The table lists the shear modulus, elastic constant C11 and lattice thermal conductivity at 300 K of 10 crystals of space group R3m. All values were calculated with PET-MAD-S 1.6 in UPET.

| crystal | shear modulus (GPa) | C11 (GPa) | lattice thermal conductivity at 300 K (W/(m K)) |
|---|---|---|---|
| Zn5Cd2Se7 | 23.6 | 87.4 | 6.03 |
| GaIn6As7 | 25.6 | 95.6 | 15.11 |
| Al7Sb6As | 28.1 | 94.9 | 29.31 |
| GaIn6P7 | 31.6 | 114.2 | 37.94 |
| Al2GaIn2As5 | 32.9 | 109.9 | 18.70 |
| CuGeAsS | 34.5 | 122.0 | 9.98 |
| Al3In2As3P2 | 35.5 | 119.3 | 21.89 |
| GaAlP2 | 48.4 | 153.6 | 52.23 |
| GaAlN2 | 121.8 | 397.2 | 150.33 |
| B5SbAsP3 | 128.6 | 332.9 | 156.62 |

For B5SbAsP3, the shear modulus is 128.6 GPa. No other crystal here reaches that. At the other end stands Zn5Cd2Se7, with 23.6 GPa. Crystals with a higher elastic constant C11 mostly have a higher shear modulus as well. Check GaIn6As7 and Al7Sb6As for yourself. GaIn6As7 has the higher elastic constant C11 (95.6 GPa, against 94.9 GPa for Al7Sb6As), yet its shear modulus (25.6 GPa) is lower than that of Al7Sb6As (28.1 GPa).